For 18 crystals that contain tin, the table reports the density of states near the Fermi level and density as calculated with rVV10 in VASP.

\begin{tabular}{lrr}
\hline
crystal & DOS within 0.2 eV of the Fermi level (states/eV per atom) & density (g/cm³) \\
\hline
MgSnS2 (P4/mmm) & 0.06 & 3.865 \\
TiSi3SnC3 (P3m1) & 0.35 & 4.354 \\
Si3Ge2SnC2 (P3m1) & 0.19 & 4.622 \\
TiGeSnC (R3m) & 0.66 & 5.176 \\
SnGeSiC (R3m) & 0.40 & 5.220 \\
TiSnSe4 (P2/m) & 0.34 & 5.304 \\
MoSnSe3S (P3m1) & 0.40 & 5.766 \\
SnTeSe (P-3m1) & 0.56 & 5.805 \\
Nb3GeSnC3 (P3m1) & 0.49 & 5.919 \\
CdCu2SnO4 (P4mm) & 0.31 & 6.002 \\
TiCdSnTe4 (R3m) & 0.51 & 6.013 \\
WSnSe2S2 (P-3m1) & 0.31 & 6.424 \\
TiHgSnTe4 (R3m) & 0.54 & 6.650 \\
WSnTe2Se2 (P3m1) & 0.38 & 7.273 \\
HgSnTeSe (R3m) & 0.44 & 7.488 \\
GeSnPb3C3 (P3m1) & 0.23 & 7.914 \\
CoSn (NiAs type) & 1.02 & 8.381 \\
Pd2GeSn (Pmn2\_1) & 0.29 & 8.886 \\
\hline
\end{tabular}

Pd2GeSn shows the highest density in the table, at 8.886 g/cm³, while MgSnS2 shows the lowest density, at 3.865 g/cm³. The table reveals no clear link between the density and the density of states near the Fermi level. A mean density of 4.732 g/cm³ holds for the 3 crystals that contain silicon, against 6.458 g/cm³ for the rest.